Computed volume per atom and density of some crystals of space group P-3m1

Calculations with r2SCAN in VASP give the volume per atom and density of the 9 crystals of space group P-3m1 collected in the table. The column for mean atomic mass is included for comparison. It is fixed by the formula rather than obtained from the calculations.

```
crystal,mean atomic mass (u),volume per atom (Å³),density (g/cm³)
AlCo2Si2,40.2,12.0,5.6
Nb2SnO6,44.5,11.4,6.5
NbMo3N4,54.6,10.2,8.9
Zr2Nb4C3,65.6,15.2,7.2
Rh3Mo2,100.1,14.6,11.3
RhRu,102.0,13.7,12.4
In2Pd9Sn,108.8,16.1,11.3
BaPb2P2,122.7,31.6,6.5
Na2Pb7,166.3,33.5,8.2
```

By and large, mean atomic mass and volume per atom rise together in this table, with a higher mean atomic mass usually meaning a larger volume per atom. Compare NbMo3N4 with AlCo2Si2. The mean atomic mass of NbMo3N4 is 54.6 u, that of AlCo2Si2 40.2 u, and yet the volume per atom of NbMo3N4 (10.2 Å³) is smaller than that of AlCo2Si2 (12.0 Å³). Likewise, RhRu and Zr2Nb4C3 do not follow the pattern. The mean atomic mass of RhRu is higher than that of Zr2Nb4C3 (102.0 u and 65.6 u respectively), whereas its volume per atom is smaller (13.7 Å³ against 15.2 Å³). No crystal in the table exceeds Na2Pb7 in volume per atom, which reaches 33.5 Å³ there, and none falls below NbMo3N4, at 10.2 Å³. Among the crystals listed, 3 contain niobium. Their volume per atom averages 12.3 Å³, compared with 20.2 Å³ for the others.